**Crystals that contain fluorine: band gaps**

This section collects band gaps for 13 crystals that contain fluorine. The values are results of HSE06 calculations carried out with VASP 6.6.1. Before these calculations, all structures were relaxed with PBEsol. The mean atomic mass listed in the table is not a calculated result. It follows directly from the chemical formula.

| crystal | structure | band gap (eV) | mean atomic mass (u) |
|---|---|---|---|
| CsRbF2 | P4/mmm | 8.1 | 64.1 |
| RbBF4 | Cmcm | 9.8 | 28.7 |
| Li4NF | I4_1/a | 3.4 | 10.1 |
| NaSbF6 | Fm-3m | 7.3 | 32.3 |
| Cd2HgF6 | C2/m | 4.1 | 59.9 |
| SrBrF | P4/nmm | 6.4 | 62.2 |
| BaClF | P4/nmm | 6.8 | 63.9 |
| InF3 | R-3c | 6.4 | 43.0 |
| LaAgF4 | P-6m2 | 4.6 | 53.8 |
| PdF2 | rutile | 0.0 | 48.1 |
| LuScF6 | P2/m | 8.0 | 41.7 |
| PbF2 | Pnma | 5.7 | 81.7 |
| LiAsF6 | R-3 | 7.6 | 24.5 |

The mean atomic mass does not follow the band gap in any evident way for this set of crystals. At the upper end of the band gap column stands RbBF4 with 9.8 eV. At the lower end stands PdF2 with 0.0 eV.